### Computed substitution energy and maximum gap near the Fermi level across a set of point defects in crystals that contain manganese

For each of 11 point defects in crystals that contain manganese, the following table gives the substitution energy and maximum gap near the Fermi level as calculated with PBEsol in VASP 6.6.1.

| crystal | crystal structure | defect | substitution energy (eV) | max. gap near the Fermi level (eV) |
|---|---|---|---|---|
| NaMnCl3 | R-3 | Fe-doped, cell of 30 atoms | 1.3 | 0.968 |
| MnZnS2 | P3m1 | Sn-doped, cell of 36 atoms | 0.8 | 0.350 |
| MnSi2O5 | C2/c | Ga-doped, cell of 32 atoms | 3.1 | 1.219 |
| MnMoO4 | P2/c | In-doped, cell of 24 atoms | 0.5 | 0.272 |
| MnZnO3 | R32 | La-doped, cell of 40 atoms | −2.4 | 0.816 |
| MnSe | Immm | I-doped, +2% biaxial strain in the (11-20) plane, cell of 36 atoms | 0.8 | 0.376 |
| Mn2SeS | R-3m | I-doped, cell of 28 atoms | 0.8 | 0.439 |
| MnGeO3 | R-3 | Bi-doped, cell of 40 atoms | 2.8 | 0.820 |
| Ti2MnNiO6 | R3 | Ga-doped, cell of 40 atoms | 3.8 | 0.501 |
| MgMn4O6 | P-1 | Ru-doped, cell of 33 atoms | 2.6 | 0.313 |
| MnNiF4 | Cmmm | Ga-doped, cell of 24 atoms | −1.3 | 0.827 |

For these entries, knowing the maximum gap near the Fermi level does not allow the substitution energy to be judged in any clear way. Despite nearly equal maximum gap near the Fermi level (0.816 eV for La-doped MnZnO3, 0.820 eV for Bi-doped MnGeO3), these two crystals differ clearly in substitution energy (−2.4 eV and 2.8 eV). With 3.8 eV, Ga-doped Ti2MnNiO6 shows the highest substitution energy in the table, while the lowest substitution energy, −2.4 eV, belongs to La-doped MnZnO3.

Only neutral defects are considered here, and the atoms involved are exchanged with the pure elements.